The table below collects the Young's modulus and longitudinal speed of sound of 12 crystals of three elements, all of which were calculated with PET-OMat-S in UPET 0.3.1.

\begin{tabular}{lrr}
\hline
crystal & Young's modulus (GPa) & longitudinal speed of sound (km/s) \\
\hline
Mg4CdO5 (I-4m2) & 111.2 & 6.70 \\
HfCrC2 (P4/mmm) & 347.8 & 6.55 \\
Hf7CN6 (R-3m) & 362.7 & 5.72 \\
NbNi4Sn (F-43m) & 130.1 & 5.09 \\
Ni3Cu3Sn2 (Pmm2) & 117.7 & 4.59 \\
ZrAgGe2 (P4/nmm) & 124.8 & 4.56 \\
Ni3SiSn3 (Cm) & 113.8 & 4.54 \\
Al3GaSb4 (Amm2) & 71.8 & 4.45 \\
In5As2P3 (R3m) & 73.7 & 4.33 \\
In3Cu4Sn (Pmm2) & 71.5 & 3.56 \\
Ag12SnSb3 (Fmm2) & 43.5 & 3.20 \\
SnPbTe2 (P4/mmm) & 49.4 & 3.01 \\
\hline
\end{tabular}

On the whole, crystals with a higher longitudinal speed of sound also tend to have a higher Young's modulus, although the tendency is not without exceptions. Mg4CdO5 runs against this tendency: its longitudinal speed of sound of 6.70 km/s is higher than that of NbNi4Sn (5.09 km/s), yet its Young's modulus, 111.2 GPa, is lower than the 130.1 GPa found for NbNi4Sn. The highest Young's modulus in the table is found for Hf7CN6, namely 362.7 GPa, and the lowest for Ag12SnSb3, namely 43.5 GPa.